# Volume per atom and maximum atomic spin moment of crystals with the spinel structure

We calculate the volume per atom and maximum atomic spin moment of 8 crystals with the spinel structure with r2SCAN+rVV10 in the unnamed code and collect the values in the table below. The formula alone fixes the mean atomic mass, so it is not a calculated result.

```
crystal,mean atomic mass (u),volume per atom (Å³),max. spin moment of an atom (μB)
Al2CoO4,25.3,9.4,2.44
CoNi2O4,34.3,9.6,2.18
Ga2CoO4,37.5,10.3,2.45
V2CoO4,32.1,10.4,2.45
Fe2CoO4,33.5,10.7,3.94
ZnCr2S4,42.5,17.7,2.76
MnCr2S4,41.0,18.4,4.13
Cr2CdS4,49.2,19.2,2.79
```

The maximum atomic spin moment ranges from 2.18 μB for CoNi2O4 to 4.13 μB for MnCr2S4. Crystals with a larger maximum atomic spin moment mostly have a larger volume per atom as well. Al2CoO4 breaks the pattern relative to CoNi2O4. Its maximum atomic spin moment is larger (2.44 μB against 2.18 μB), and still its volume per atom is smaller (9.4 Å³ against 9.6 Å³).